Calculated longitudinal speed of sound, elastic constant C44 and volume per atom for a set of crystals with the half-Heusler structure

Here are the calculated longitudinal speed of sound, elastic constant C44 and volume per atom for 12 crystals with the half-Heusler structure, obtained with SevenNet-0 in SevenNet.

```
crystal  longitudinal speed of sound (km/s)  C44 (GPa)  volume per atom (Å³)
ScNiSb                                  4.6         30                 19.15
CoPtSi                                  4.8         47                 14.11
TiAlCu                                  5.7         29                 16.34
KInIr                                   3.1         17                 26.47
AlInCu                                  3.9         14                 18.91
ErAgSn                                  3.4         21                 25.35
TiNiSn                                  4.9         28                 17.53
CoMoSi                                  5.5         16                 14.07
TiNiGe                                  5.4         33                 15.28
TiPtGe                                  4.2         27                 17.93
NiGeAs                                  4.4         12                 16.39
TiNiSb                                  5.2         40                 17.58
```

KInIr has the largest volume per atom in the table (26.47 Å³). The smallest volume per atom belongs to CoMoSi (14.07 Å³). The longitudinal speed of sound and the volume per atom mostly run opposite: where the longitudinal speed of sound is higher, the volume per atom tends to be smaller.

Compare ScNiSb with TiPtGe: longitudinal speed of sound 4.6 km/s against 4.2 km/s, volume per atom 19.15 Å³ against 17.93 Å³. The longitudinal speed of sound of ScNiSb is higher, and still its volume per atom is larger. TiAlCu and CoPtSi do not fit the tendency either. With 5.7 km/s, the longitudinal speed of sound of TiAlCu is higher than the 4.8 km/s of CoPtSi, but the volume per atom of TiAlCu is larger, at 16.34 Å³ against 14.11 Å³.